This table covers 15 point defects in crystals that contain tungsten. Their maximum gap near the Fermi level and substitution energy were obtained from calculations with PBE+D3(BJ) in VASP.

\begin{tabular}{lrrrr}
\hline
crystal & crystal structure & defect & max. gap near the Fermi level (eV) & substitution energy (eV) \\
\hline
WMoTe2S2 & P-6m2 & Nb-doped, cell of 24 atoms & 0.38 & -1.36 \\
WSeS & P-6m2 & Nb-doped, cell of 24 atoms & 0.73 & -0.99 \\
W4SeS7 & P3m1 & Nb-doped, cell of 48 atoms & 0.54 & -0.74 \\
WMoS4 & Pmma & Nb-doped, cell of 24 atoms & 0.59 & -0.47 \\
W4Se7S & P3m1 & V-doped, cell of 36 atoms & 0.72 & -0.30 \\
W3MoSe4S4 & P-6m2 & Cl-doped, cell of 36 atoms & 0.49 & 0.72 \\
W3MoSe5S3 & P3m1 & Cl-doped, cell of 36 atoms & 0.56 & 1.13 \\
WMoSe4 & P-3m1 & Br-doped, cell of 36 atoms & 0.42 & 1.28 \\
WMoTeS3 & P3m1 & P-doped, cell of 24 atoms & 0.35 & 1.49 \\
W3MoTe4Se4 & Pmm2 & Bi-doped, cell of 24 atoms & 0.56 & 1.52 \\
WTeSe & P-6m2 & I-doped, cell of 24 atoms & 0.43 & 1.59 \\
W3MoSe2S6 & Pm & Br-doped, cell of 24 atoms & 0.46 & 1.63 \\
W2Se3S & P3m1 & Br-doped, cell of 24 atoms & 0.63 & 1.84 \\
WMoSe2S2 & P-6m2 & Br-doped, cell of 24 atoms & 0.53 & 1.89 \\
WMo3S8 & Pmm2 & Sb-doped, cell of 24 atoms & 0.42 & 5.59 \\
\hline
\end{tabular}

No consistent trend connects the maximum gap near the Fermi level with the substitution energy in this table. The substitution energy ranges from -1.36 eV for Nb-doped WMoTe2S2 to 5.59 eV for Sb-doped WMo3S8.

The energies listed apply to neutral defects, taking the pure elements as the source and sink of exchanged atoms.